### Computed elastic constant C11, Debye temperature and estimated Vickers hardness across crystals that contain phosphorus

Calculations with PET-MAD-S 1.6 in UPET 0.3.1 gave the elastic constant C11, Debye temperature and estimated Vickers hardness shown here. The set covers 15 crystals that contain phosphorus.

| crystal | C11 (GPa) | elastic Debye temperature (K) | estimated Vickers hardness (GPa) |
|---|---|---|---|
| Al6P5N (P31m) | 177 | 595 | 8.5 |
| In4SbAs2P (P3m1) | 88 | 232 | 3.8 |
| Al2PN (P-4m2) | 240 | 668 | 10.2 |
| Al4P3N (P-43m) | 159 | 629 | 9.4 |
| Al3AsPN (P3m1) | 144 | 487 | 6.9 |
| In5SbAsP3 (R3m) | 97 | 247 | 3.9 |
| AlIn5As2P4 (P3m1) | 97 | 280 | 4.4 |
| Al7Sb2As4P (R3m) | 115 | 355 | 5.4 |
| Ga4Sb3P (P-43m) | 84 | 275 | 4.9 |
| BP (zinc blende) | 332 | 1044 | 23.5 |
| B4Sb2AsP (P-42m) | 230 | 587 | 15.9 |
| GaP (zinc blende) | 123 | 420 | 7.5 |
| AlIn5P6 (P-4m2) | 117 | 310 | 4.9 |
| Al3In4P7 (R3m) | 126 | 357 | 5.5 |
| AlGa3P4 (P-4m2) | 153 | 441 | 7.4 |

In most cases, where the elastic constant C11 is higher, the Debye temperature is higher. The trend fails for B4Sb2AsP against Al4P3N. Elastic constant C11: 230 GPa and 159 GPa. Debye temperature: 587 K and 629 K. The Debye temperature of B4Sb2AsP is lower despite the higher elastic constant C11. Of all entries, BP shows the highest elastic constant C11, 332 GPa. At the other end is Ga4Sb3P, with 84 GPa.

Whether each crystal can be made is not known from these calculations. Some are paper structures only.